For 16 crystals that contain boron, the table gives the mean nearest-neighbour distance and density as calculated with r2SCAN in the unnamed code. The mean atomic mass comes from the formula, not from the calculations.

```
crystal	structure	mean nearest-neighbour distance (Å)	density (g/cm³)	mean atomic mass (u)
BaAl2B2O7	R32	1.5624	3.0	27.1
Al2GaInBP5	R3m	2.2737	3.4	40.4
AlCu2BS4	I-4	2.0731	3.8	36.6
B2AsN	P-4m2	1.7819	4.8	27.6
AlCu2BSe4	I-4	2.2084	5.2	60.1
Ti6Ga2B	P-62m	2.5232	5.3	48.6
AlGaInBSb4	Cm	2.5101	5.3	88.7
MoB2	R-3m	1.9333	7.1	39.2
WMoB8	Pmmm	1.8653	7.1	36.6
Co4BC	Fdd2	1.8843	7.9	43.1
VWB4	Pmma	1.9303	9.3	46.3
LaRu3B2	P6/mmm	2.3446	9.5	77.3
AuBO2	P3m1	1.6559	10.1	59.9
AlGaW2B2	Amm2	2.1638	11.7	81.0
OsB2	Pmmn	1.9374	12.8	70.6
Ir2B	antifluorite	2.2956	17.6	131.8
```

Crystals with a larger mean nearest-neighbour distance tend to have a higher mean atomic mass as well. The tendency does not hold for AlCu2BS4 and AuBO2: the mean nearest-neighbour distance of AlCu2BS4 is larger (2.0731 Å against 1.6559 Å), but its mean atomic mass, 36.6 u, is lower than that of AuBO2, 59.9 u. Nearly equal in mean nearest-neighbour distance (2.2737 Å and 2.2956 Å), Al2GaInBP5 and Ir2B differ clearly in mean atomic mass (40.4 u and 131.8 u). The mean nearest-neighbour distance of Ti6Ga2B, 2.5232 Å, is the largest in the table, and that of BaAl2B2O7, 1.5624 Å, is the smallest.